The density of states near the Fermi level and work function in this table belong to 7 films with (110) faces and result from calculations with PBEsol in VASP.

| crystal | crystal structure | film | DOS within 0.2 eV of the Fermi level (states/eV per atom) | work function (eV) |
|---|---|---|---|---|
| Hf5C2N3(110) | I4/mmm | 9.1 Å | 0.20 | 2.73 |
| Cu(110) | fcc | 8.9 Å | 0.28 | 4.45 |
| ScZnAg2(110) | – | 10 Å, Zn at the surface | 0.53 | 4.17 |
| WMoN(110) | Imma | 7.4 Å | 0.59 | 4.39 |
| YRh(110) | CsCl type | 14.4 Å | 0.65 | 3.63 |
| MoSiGe(110) | C2/m | 6.0 Å | 0.66 | 4.92 |
| CoRu(110) | P4/mmm | 7.2 Å | 1.57 | 5.07 |

Of all entries, CoRu(110) shows the largest work function (5.07 eV) and Hf5C2N3(110) the smallest (2.73 eV). Sort the table by density of states near the Fermi level, and the work function mostly increases along with it. YRh(110) does not fit this tendency: its density of states near the Fermi level is higher than that of Cu(110) (0.65 states/eV per atom against 0.28 states/eV per atom), yet its work function is smaller, 3.63 eV against 4.45 eV.